The table below lists the maximum atomic spin moment, lattice parameter a and formation energy of 11 crystals of space group Fm-3m that contain boron, calculated with PBE in VASP.

| crystal | max. spin moment of an atom (μB) | a (Å) | formation energy (eV/atom) |
|---|---|---|---|
| Lu2Fe21B6 | 2.6 | 10.80 | -0.20 |
| Mg3Mn20B6 | 1.5 | 10.70 | -0.12 |
| Lu2Ni21B6 | 0.0 | 10.61 | -0.37 |
| Nb3Ni20B6 | 0.0 | 10.59 | -0.35 |
| Mg3Ni20B6 | 0.0 | 10.55 | -0.31 |
| Hf2Co21B6 | 1.6 | 10.54 | -0.30 |
| Co22B6Sb | 1.9 | 10.50 | -0.10 |
| Co20W3B6 | 0.9 | 10.48 | -0.23 |
| Ti2Co21B6 | 1.6 | 10.45 | -0.30 |
| Al3Co20B6 | 1.2 | 10.45 | -0.29 |
| Al2Ni21B6 | 0.0 | 10.44 | -0.35 |

We see no consistent pattern linking maximum atomic spin moment to lattice parameter a among these crystals. The largest lattice parameter a in the table, 10.80 Å, is found for Lu2Fe21B6. At the other end, Al2Ni21B6 has the smallest lattice parameter a, 10.44 Å.